### Computed volume per atom, density, bulk modulus and Debye temperature for crystals that contain tungsten

Here I report calculated volume per atom, density, bulk modulus and Debye temperature for 11 crystals that contain tungsten. All values come from r2SCAN calculations carried out in GPAW.

| crystal | volume per atom (Å³) | density (g/cm³) | bulk modulus (GPa) | elastic Debye temperature (K) |
|---|---|---|---|---|
| WB2 (P6/mmm) | 8.759 | 12.984 | 330 | 560 |
| Ru3W (Cu3Au type) | 14.144 | 14.295 | 326 | 480 |
| Rh7W (Fm-3m) | 14.101 | 13.310 | 288 | 478 |
| WP (I4_1md) | 14.522 | 12.281 | 253 | 442 |
| WMo (Cmmm) | 15.829 | 14.675 | 291 | 411 |
| LiRu2W (Heusler) | 13.603 | 11.991 | 235 | 387 |
| WGe (WC type) | 15.881 | 13.409 | 212 | 381 |
| Cu7W (Fm-3m) | 12.363 | 10.555 | 175 | 335 |
| TaW (Imma) | 16.926 | 17.894 | 251 | 291 |
| TaW (Cmmm) | 16.875 | 17.948 | 253 | 268 |
| WSe3 (ReO3 type) | 29.635 | 5.894 | 83 | 258 |

The Debye temperature ranges from 258 K for WSe3 to 560 K for WB2. A higher bulk modulus mostly goes along with a higher Debye temperature in this set. An exception: TaW (Cmmm) has a higher bulk modulus than WGe (253 GPa against 212 GPa), yet its Debye temperature of 268 K is lower than the 381 K of WGe. A nearly identical bulk modulus (253 GPa for WP, 251 GPa for TaW (Imma)) does not imply a similar Debye temperature: the values are 442 K and 291 K.